Calculations with PBE in Elk 10.4.9 gave the densities of states near the Fermi level of 11 crystals that contain copper. The table shows the results. Before these calculations, the structures were relaxed with a different method, r2SCAN. The mean atomic mass is set by the formula of each crystal. The calculations do not affect it.

```
crystal,mean atomic mass (u),DOS within 0.2 eV of the Fermi level (states/eV per atom)
TiCu (P4/nmm),55.7,0.618
LaCu2 (P6/mmm),88.7,0.630
LiCu2 (P6/mmm),44.7,0.298
InCu (R-3m),89.2,0.365
NaCu2 (P6/mmm),50.0,0.286
CuSn (R-3m),91.1,0.372
Cu3Bi (Fm-3m),99.9,0.346
Al5CuW2 (P4/mmm),70.8,0.117
Cu3Se2 (P-42_1m),69.7,0.841
CdCu2S2 (I4/mmm),60.7,0.378
Cu3Au (Cu3Au type),96.9,0.288
```

In this table, the density of states near the Fermi level of Cu3Se2 is the highest, at 0.841 states/eV per atom. That of Al5CuW2 is the lowest, at 0.117 states/eV per atom. The density of states near the Fermi level and the mean atomic mass show no clear relation in this table.